Below are 10 crystals that contain tin. Their effective electron masses were computed at the r2SCAN level with VASP 6.6.1. The geometries used here come from an earlier relaxation with PBE. Note on the mass column: it comes from the formula alone, not from the calculations.

| crystal | electron mass (mₑ) | mean atomic mass (u) |
|---|---|---|
| SiGe2SnO8 (P-1) | 0.212 | 35.0 |
| CaSnO3 (cubic perovskite) | 0.228 | 41.4 |
| Mg2GeSnO6 (R3) | 0.293 | 33.6 |
| Zn2GeSnO6 (Ima2) | 0.322 | 41.8 |
| Rb2SnI3Br3 (Fmm2) | 0.328 | 101.1 |
| HfSiGeSnO8 (P2) | 0.340 | 43.8 |
| SnPTe3 (P2_1/c) | 0.352 | 106.5 |
| HfSiGeSnO8 (Cm) | 0.416 | 43.8 |
| Ba3Ti2SnO9 (P4/mmm) | 0.713 | 51.4 |
| MgTa2SnO8 (Amm2) | 1.076 | 52.7 |

The effective electron mass and the mean atomic mass go roughly hand in hand here. A larger effective electron mass generally comes with a higher mean atomic mass. An example against the trend is HfSiGeSnO8 (Cm) compared with Rb2SnI3Br3. With 0.416 mₑ against 0.328 mₑ, HfSiGeSnO8 (Cm) has the larger effective electron mass. Its mean atomic mass, however, is lower: 43.8 u against 101.1 u. Likewise, Ba3Ti2SnO9 does not follow the tendency when set beside SnPTe3. Its effective electron mass of 0.713 mₑ is larger than the 0.352 mₑ of SnPTe3. Its mean atomic mass of 51.4 u is nevertheless lower than the 106.5 u of SnPTe3. Take Zn2GeSnO6 (effective electron mass 0.322 mₑ) and Rb2SnI3Br3 (effective electron mass 0.328 mₑ). These values are close. The mean atomic masses, 41.8 u and 101.1 u, are not. For MgTa2SnO8 the effective electron mass is 1.076 mₑ, the largest value in the table. For SiGe2SnO8 it is 0.212 mₑ, the smallest value.